Listed below are 7 crystals that contain arsenic together with their shear modulus and elastic constant C11. The values come from MACE-MPA-0 calculations performed in MACE. Of the quantities listed, the mean atomic mass is the one determined by the formula and not by the calculations.

| crystal | structure | mean atomic mass (u) | shear modulus (GPa) | C11 (GPa) |
|---|---|---|---|---|
| MgSnAs2 | I-42d | 73 | 16.21 | 69 |
| Al4GaSb2As3 | R3m | 65 | 27.64 | 103 |
| TiVAs | P4/nmm | 58 | 50.29 | 209 |
| Al4Sb2AsP | R3m | 57 | 28.41 | 107 |
| Mg2CdAsP | P-4m2 | 53 | 25.03 | 98 |
| AlAs | NiAs type | 51 | 34.79 | 119 |
| MgAs2O6 | P4_2/mnm | 30 | 111.85 | 246 |

Among the crystals listed, MgAs2O6 has the highest shear modulus, at 111.85 GPa, while MgSnAs2 has the lowest, at 16.21 GPa. Every crystal holds the same position in the ranking by shear modulus as in the ranking by elastic constant C11. Not every crystal considered here is necessarily one that can be made, and calculations of this kind do not settle the question. Some exist only on paper.